## Calculated band gap and electron affinity for films that contain tin

In the following table, 9 films that contain tin are compared by their band gap and electron affinity. These values come from calculations with PBE in GPAW.

| crystal | crystal structure | film | band gap (eV) | electron affinity (eV) |
|---|---|---|---|---|
| SnC(110) | zinc blende | 7.2 Å, H-capped | 2.03 | 2.59 |
| HfSnS4(110) | I4_1/a | 4.4 Å | 1.26 | 4.70 |
| CaSnO3(001) | Pnma | 5.6 Å | 1.85 | 3.48 |
| Sn2PbS3(10-10) | P-3m1 | 10.8 Å | 0.44 | 4.21 |
| SnSe(001) | rock salt | 9.1 Å | 0.34 | 3.86 |
| LuAuSn(110) | half-Heusler | 4.7 Å | 0.27 | 3.57 |
| SnSiO4(110) | C222_1 | 15.8 Å | 2.53 | 5.71 |
| MgSnAs2(110) | I-42d | 6.5 Å | 0.50 | 4.59 |
| Ge2Sn(11-20) | P-3m1 | 4.3 Å, H-capped | 1.53 | 3.45 |

The electron affinity and the band gap do not seem to be related in any clear way for these crystals. Among these crystals, the band gap is largest for SnSiO4(110) (2.53 eV) and smallest for LuAuSn(110) (0.27 eV).